### Minimum direct gaps in crystals that contain lithium, calculated values

For 8 crystals that contain lithium, the table gives the minimum direct gaps as calculated with PBE using SIESTA. Before these calculations, the structures had been relaxed with PBEsol. The mean atomic mass is derived from the formula alone.

```
crystal,structure,minimum direct gap (eV),mean atomic mass (u)
LiLuO2,I4_1/amd,4.1,53.5
Li2TaNbO6,R3,3.5,38.4
Li2TaNbO6,Amm2,3.4,38.4
LiNbO3,Amm2,3.3,29.6
LiTi2BiO6,R3,2.8,40.8
Li4PC2N3,Amm2,2.3,12.5
LiNbS2,P6_3/mmc,1.7,41.0
LiGaSeS,Pmn2_1,0.9,46.9
```

- LiLuO2 has the largest minimum direct gap in the table (4.1 eV). The smallest belongs to LiGaSeS (0.9 eV).
- No clear link between the mean atomic mass and the minimum direct gap appears in these data.
- Averaged over the 5 crystals that contain oxygen, the minimum direct gap is 3.4 eV, against 1.6 eV for the rest.